Below are calculated formation energy, volume per atom and density for 11 crystals of space group Cm. The method throughout is LDA, and the code is SIESTA 5.4.2. The mean atomic mass column is taken from the formula, not from any of the runs.

```
crystal,mean atomic mass (u),formation energy (eV/atom),volume per atom (Å³),density (g/cm³)
Al3SbAs2,58.8,-0.364,24.561,4.0
Al2Ga4Se3S3,55.5,-0.748,22.384,4.1
Mg2Sn2SeS3,57.6,-0.999,21.378,4.5
Ga3As2P,65.0,-0.342,21.607,5.0
AlGa2InSbAs3,78.5,-0.244,25.298,5.2
Al3GaIn2N6,38.7,-1.191,11.925,5.4
ZnCu2SnSe3S,72.5,-0.332,21.789,5.5
HfSi3Ge2N8,37.1,-1.129,9.625,6.4
Nb2AsP,72.9,-0.919,16.208,7.5
WMoSe2S2,83.6,-0.885,18.494,7.5
Hf2Ti2NbN5,61.6,-2.290,10.256,10.0
```

- No crystal in the table has a volume per atom above that of AlGa2InSbAs3 (25.298 Å³) or below that of HfSi3Ge2N8 (9.625 Å³).
- There is a rough trend in the table: a larger volume per atom mostly comes with a higher formation energy.
- Take Al3SbAs2 (volume per atom 24.561 Å³, formation energy −0.364 eV/atom) and ZnCu2SnSe3S (volume per atom 21.789 Å³, formation energy −0.332 eV/atom). The first has the larger volume per atom, but its formation energy is lower, which goes against the trend.
- The mean volume per atom is 10.602 Å³ among the 3 crystals that contain nitrogen and 21.465 Å³ among the rest.